The table lists the band gaps of 13 crystals of four elements, calculated with HSE06@PBE in GPAW. The crystal structures come from an earlier relaxation with PBE. The mean atomic mass needs no calculation beyond the formula.

\begin{tabular}{lrrr}
\hline
crystal & structure & band gap (eV) & mean atomic mass (u) \\
\hline
BaCaZr2O6 & P4/mmm & 5.1 & 45.59 \\
KYHf2O6 & P4/mmm & 4.9 & 58.10 \\
Cs4RbI3Br2 & P4/mmm & 4.4 & 115.76 \\
NaHf2BiO6 & P4mm & 4.3 & 68.49 \\
Rb6AlGaO6 & Cm & 4.0 & 50.39 \\
ZrHfPb2O6 & Pmm2 & 3.2 & 78.01 \\
KAuSeO6 & P312 & 2.9 & 45.67 \\
KLaSn2O6 & P4/mmm & 2.7 & 51.14 \\
ZrHfGe2O6 & P4/mmm & 2.7 & 51.10 \\
Li2PtP2O7 & Imma & 2.6 & 31.91 \\
RbNaAu6S4 & Cm & 1.8 & 118.21 \\
MgGeSeS & R3m & 1.5 & 51.99 \\
Al2GaSb2As & P3m1 & 0.8 & 73.69 \\
\hline
\end{tabular}

The band gap does not follow the mean atomic mass in any clear way here.